Calculated layer spacing, interlayer binding energy and mean nearest-neighbour distance of sheets that contain selenium

The following table contains the layer spacing, interlayer binding energy and mean nearest-neighbour distance of 9 sheets that contain selenium. None of the values are measured. They were obtained from calculations with PET-MAD-S 1.6+D3(BJ) in UPET.

| crystal | form | layer spacing (Å) | binding energy of the two layers (J/m²) | mean nearest-neighbour distance (Å) |
|---|---|---|---|---|
| Sc2Te2Se | parallel, Te over Se | 10.562 | 0.220 | 2.7838 |
| SbAsTeSe2 | turned 180°, Se over Te | 9.647 | 0.359 | 2.7727 |
| SnSeS | turned 180°, Se over Se | 6.058 | 0.285 | 2.6282 |
| ScSbTeSe2 | parallel, Te over a deeper Se | 9.686 | 0.442 | 2.8061 |
| BiSbTe2Se | parallel, Te over Se | 10.195 | 0.343 | 3.0098 |
| Bi2Te2Se | turned 180°, Te over Te | 11.243 | 0.183 | 3.0491 |
| WSe2 | turned 180°, Se over a hollow | 6.523 | 0.452 | 2.5290 |
| HfSeS | parallel, S over S | 6.014 | 0.334 | 2.5841 |
| InSe | turned 180°, Se over In | 8.473 | 0.293 | 2.6439 |

The layer spacing and the mean nearest-neighbour distance tend to rise together: most crystals with a larger layer spacing also have a larger mean nearest-neighbour distance. Not every pair follows this rule. With 10.562 Å against 9.686 Å, Sc2Te2Se has a larger layer spacing than ScSbTeSe2, but its mean nearest-neighbour distance is smaller: 2.7838 Å compared with 2.8061 Å. Of the crystals listed, 5 contain tellurium. Their mean layer spacing is 10.267 Å, while the mean for all others is 6.767 Å.